Calculated values of elastic constant C11 and mean nearest-neighbour distance for 13 crystals of space group R-3m are collected in the table. The calculations used PET-OMat-S in UPET 0.3.1.

```
crystal	C11 (GPa)	mean nearest-neighbour distance (Å)
Bi	54.23	3.10
Fe2PI	129.78	2.41
InAgS2	115.41	2.71
YInN2	291.60	2.40
MgAl4	92.84	2.85
HfW4C5	464.60	2.19
Cu2SbBr	85.26	2.71
AuIrTe2	107.91	2.62
TiNbAl2Co4	322.19	2.53
BaMnO2	115.82	2.46
Ge5SnN8	411.09	1.96
MgCoO2	289.76	2.12
Sc6InN7	386.81	2.26
```

- A tendency is clear: where the elastic constant C11 is higher, the mean nearest-neighbour distance is mostly smaller.
- Compare TiNbAl2Co4 with Fe2PI: TiNbAl2Co4 has the higher elastic constant C11, 322.19 GPa against 129.78 GPa, and still its mean nearest-neighbour distance (2.53 Å) is larger than that of Fe2PI (2.41 Å).
- In Sc6InN7 versus MgCoO2 the tendency breaks down too. Although Sc6InN7 has the higher elastic constant C11, at 386.81 GPa against 289.76 GPa, the mean nearest-neighbour distance of Sc6InN7 (2.26 Å) is larger than that of MgCoO2 (2.12 Å).
- The mean nearest-neighbour distance is largest for Bi (3.10 Å) and smallest for Ge5SnN8 (1.96 Å).